Here are the longitudinal speed of sound and elastic constant C13 I calculated for 8 crystals of three elements, using PET-OMat-S as implemented in UPET 0.3.1.

```
crystal           longitudinal speed of sound (km/s)  C13 (GPa)
Ga2CoTe4 (P-42m)                                 3.0       25.1
LaInGe (P-6m2)                                   3.6       37.5
MgMnTe2 (P-3m1)                                  3.7       30.7
LiGaSe2 (I-42d)                                  3.9       29.4
Sc2Te2Se (P-6m2)                                 4.0       11.3
MgZnSe2 (I-42d)                                  4.4       41.2
Co2Ni2Pd (R-3m)                                  5.6       88.2
FeRe3Si4 (R3)                                    5.6      141.7
```

If you separate out the 3 crystals that contain tellurium, their mean longitudinal speed of sound is 3.6 km/s, against 4.6 km/s for the remaining ones. The elastic constant C13 and the longitudinal speed of sound broadly go together here, so that a higher elastic constant C13 usually comes with a higher longitudinal speed of sound. Not every pair fits, though. LaInGe has an elastic constant C13 of 37.5 GPa and Sc2Te2Se one of 11.3 GPa, so LaInGe is the one with the higher elastic constant C13, and still its longitudinal speed of sound of 3.6 km/s is lower than the 4.0 km/s of Sc2Te2Se.